Calculated Fermi velocities for 10 crystals that contain arsenic are tabulated here. Method: r2SCAN, program: VASP 6.6.1. The crystal structures had been relaxed with PBEsol before these calculations. Unlike the other columns, the mean atomic mass needs no calculation: the formula fixes it.

| crystal | mean Fermi velocity (×10⁵ m/s) | mean atomic mass (u) |
|---|---|---|
| GaAs (NiAs type) | 8.7 | 72 |
| NiAs (NiAs type) | 6.0 | 67 |
| CuAsO2 (P4mm) | 6.1 | 43 |
| Co2AsI (P-6m2) | 3.2 | 80 |
| CdGeAsP (R3m) | 3.9 | 73 |
| AlWAsC (P3m1) | 6.8 | 74 |
| DyAs (rock salt) | 0.5 | 119 |
| AlGaSbAs (C2/m) | 11.6 | 73 |
| NiAgAsCl (R3m) | 2.8 | 69 |
| FeMoAsP (P3m1) | 3.0 | 64 |

Across these entries the Fermi velocity and the mean atomic mass vary without a clear pattern between them.